The table below lists the surface energy and mean nearest-neighbour distance of 12 films that contain molybdenum, which we calculate with EAM in LAMMPS 22 Jul 2025.

```
crystal,crystal structure,film,surface energy (J/m²),mean nearest-neighbour distance (Å)
W3Mo(010),Immm,6.8 Å,2.46,2.717
TiMo5(100),P2/m,11.0 Å,2.59,2.674
WMo4(010),Fmmm,8.8 Å,2.24,2.709
Ti3Co2Mo(110),Fmm2,8.6 Å,1.77,2.552
CoMo2(101),I4/mcm,5.5 Å,2.26,2.498
WMo5(100),P2/m,8.2 Å,2.83,2.664
TaW2Mo(010),Cmm2,11.3 Å,2.33,2.735
W4Mo3(110),I4/mmm,6.7 Å,2.41,2.709
WMo3(110),P4/mmm,6.7 Å,2.28,2.709
Ta2CoMo(110),Heusler,6.7 Å,2.04,2.663
TiMo(100),Cmmm,9.5 Å,2.02,2.757
TiMo2(010),P2_1/m,11.0 Å,1.89,2.708
```

The table shows no clear relation between the mean nearest-neighbour distance and the surface energy. A close match in mean nearest-neighbour distance, 2.717 Å for W3Mo(010) and 2.708 Å for TiMo2(010), comes here with a clear gap in surface energy, 2.46 J/m² against 1.89 J/m².